**Calculated minimum direct gaps of crystals that contain boron**

Below we give the minimum direct gaps for 11 crystals that contain boron, as calculated with PBE in GPAW. The mean atomic mass column reflects the composition only and is not a result of the calculations.

```
crystal           minimum direct gap (eV)  mean atomic mass (u)
SiPbB12 (P4/mmm)                      0.4                  26.1
AlAgB4C4 (P2/m)                       0.4                  22.6
Al2B2PN3 (Amm2)                       0.5                  18.6
AlB2N3 (R32)                          0.9                  15.1
B3SbAs2 (Imm2)                        1.4                  50.7
B3SbAs2 (P3m1)                        1.5                  50.7
AuBS2 (I-42d)                         1.6                  68.0
CsBSe3 (P2_1/c)                       1.7                  76.1
ScBO3 (Pmmn)                          3.3                  20.8
Be2TlBO3F2 (R32)                      5.0                  35.5
BPO4 (I-4)                            7.9                  17.6
```

We split the table into the 3 crystals that contain oxygen and the others. Their mean minimum direct gap is 5.4 eV and 1.1 eV, respectively. The entries do not reveal a consistent dependence of the mean atomic mass on the minimum direct gap.

Calculations of this kind leave open whether each of these crystals can be synthesised. Some of them exist only as computed structures.